**Calculated density, formation energy and mean nearest-neighbour distance of crystals of space group Pm that contain germanium**

For 14 crystals of space group Pm that contain germanium, the density, formation energy and mean nearest-neighbour distance were calculated with PBE using the unnamed plane-wave code. The results are collected in the following table. Mean atomic masses are included for reference. They follow from the formula and are not outputs of the calculations.

| crystal | density (g/cm³) | mean atomic mass (u) | formation energy (eV/atom) | mean nearest-neighbour distance (Å) |
|---|---|---|---|---|
| SiGe5P8 | 3.250 | 46 | 0.191 | 2.3300 |
| Si8GeC7 | 3.429 | 24 | -0.036 | 1.9243 |
| CdNi3Ge4S8 | 3.876 | 52 | -0.196 | 2.2695 |
| Si3Ge2SnC2 | 4.754 | 47 | 0.207 | 2.0884 |
| CdNi3Ge4O8 | 5.134 | 44 | -0.779 | 1.9219 |
| Ge3SnTe2S2 | 5.201 | 82 | -0.193 | 2.6533 |
| CdNi3Ge4Se8 | 5.339 | 76 | -0.146 | 2.4097 |
| Ge3SnTe2Se2 | 5.708 | 94 | -0.196 | 2.7622 |
| Ni4SiGe3 | 7.472 | 60 | -0.348 | 2.3367 |
| Co3NiSiGe | 8.287 | 56 | -0.310 | 2.3436 |
| Ni4Pt2Si5Ge | 8.861 | 70 | -0.436 | 2.3683 |
| IrRu7Si6Ge2 | 8.970 | 76 | -0.485 | 2.4579 |
| NiPt5Si5Ge | 11.797 | 104 | -0.521 | 2.4414 |
| CoPt5Si5Ge | 11.937 | 104 | -0.541 | 2.4259 |

The formation energy ranges from -0.779 eV/atom for CdNi3Ge4O8 to 0.207 eV/atom for Si3Ge2SnC2. There is a general tendency for the density to be lower in crystals with a higher formation energy. One departure from the trend concerns Co3NiSiGe and CdNi3Ge4O8. With a formation energy of -0.310 eV/atom, Co3NiSiGe lies above CdNi3Ge4O8 at -0.779 eV/atom, but its density, 8.287 g/cm³, is higher than that of CdNi3Ge4O8, 5.134 g/cm³. Descending one group of the periodic table gives the series CdNi3Ge4O8 -0.779 eV/atom, CdNi3Ge4S8 -0.196 eV/atom, CdNi3Ge4Se8 -0.146 eV/atom. The formation energy increases steadily along it. The mean formation energy is -0.499 eV/atom for the 3 crystals that contain platinum and -0.208 eV/atom for all other crystals in the table. With PBE, calculated volumes are typically a little above the measured values, and densities correspondingly a little below them.